# Crystals of space group R-3m that contain tin compared by minimum optical phonon frequency and maximum zone-centre phonon frequency without LO shift

The table below lists the minimum optical phonon frequency and maximum zone-centre phonon frequency without LO shift of 16 crystals of space group R-3m that contain tin, all calculated with PET-OMat-S in UPET.

| crystal | min. optical phonon at Γ (cm⁻¹) | max. phonon at Γ, no LO shift (cm⁻¹) |
|---|---|---|
| Ag3Au3Sn2 | 20 | 115.2 |
| Si3Sn2 | 26 | 454.4 |
| K4SnP2 | -144 | 265.9 |
| Ru3Sn2 | 57 | 245.5 |
| Sn2SeS | -42 | 169.6 |
| Sn5TeSe2S2 | -49 | 209.2 |
| BeSnSe2 | -123 | 295.6 |
| SnP3 | 70 | 392.5 |
| MgSnSe2 | 57 | 219.6 |
| MgSnTe2 | 55 | 190.2 |
| Ge5SnN8 | 121 | 762.9 |
| Ni4CuPdSn2 | 75 | 226.4 |
| GeSnN2 | -134 | 501.6 |
| Co3GeSnS2 | -83 | 411.0 |
| GeSnSe2 | -78 | 149.7 |
| AlCo3SnS2 | 92 | 437.5 |

In this table the minimum optical phonon frequency and the maximum zone-centre phonon frequency without LO shift show no clear relation to each other. The minimum optical phonon frequency ranges from -144 cm⁻¹ for K4SnP2 to 121 cm⁻¹ for Ge5SnN8. Look for negative entries in the phonon table. By convention these are imaginary frequencies, and an imaginary frequency tells us that the structure is not stable as given.